Below are the maximum gap near the Fermi level, substitution energy and change in volume per atom of 12 point defects in crystals that contain oxygen. All values were calculated with PBEsol using VASP 6.6.1.

| crystal | crystal structure | defect | max. gap near the Fermi level (eV) | substitution energy (eV) | change in volume (%) |
|---|---|---|---|---|---|
| MgZn2O3 | P-3m1 | Sb-doped, +3% biaxial strain in the (0001) plane, cell of 24 atoms | 0.245 | 6.292 | 3.944 |
| ZnO | wurtzite | Hf-doped, cell of 36 atoms | 0.674 | -2.622 | 3.178 |
| ZrO2 | P2_1/c | Y-doped, cell of 24 atoms | 3.779 | 2.366 | 2.396 |
| MgZnO2 | P-6m2 | F-doped, cell of 32 atoms | 1.068 | 0.468 | 1.954 |
| ZrHfO4 | Pc | S-doped, cell of 24 atoms | 3.216 | 4.722 | 1.489 |
| LiNbO2 | P6_3/mmc | Zr-doped, cell of 32 atoms | 1.440 | -0.379 | 1.453 |
| Si2GeSnO8 | Immm | Sb-doped, cell of 48 atoms | 2.066 | 2.415 | 1.123 |
| TaVO5 | P4/nmm | Ti-doped, cell of 28 atoms | 1.960 | 0.417 | 1.120 |
| Ag5IO6 | R-3c | Cu-doped, cell of 24 atoms | 0.239 | 0.036 | 0.536 |
| MgAlGaO4 | Imma | Zn-doped, cell of 28 atoms | 3.662 | 2.492 | -0.097 |
| WMoO6 | Cmcm | V-doped, cell of 32 atoms | 0.288 | 1.618 | -0.783 |
| Y2AlGaO6 | R3 | Hf-doped, cell of 40 atoms | 3.920 | 1.880 | -1.224 |

Across the table, knowing the change in volume per atom of a crystal says little about its maximum gap near the Fermi level. Of the crystals in the table, 3 contain zinc. Their mean change in volume per atom is 3.025 %, while the remaining ones average 0.668 %. With 3.944 %, Sb-doped MgZn2O3 has the largest change in volume per atom listed, while Hf-doped Y2AlGaO6 has the smallest at -1.224 %. Neutral defects are assumed throughout, and the energies are for exchange of atoms with the pure elements.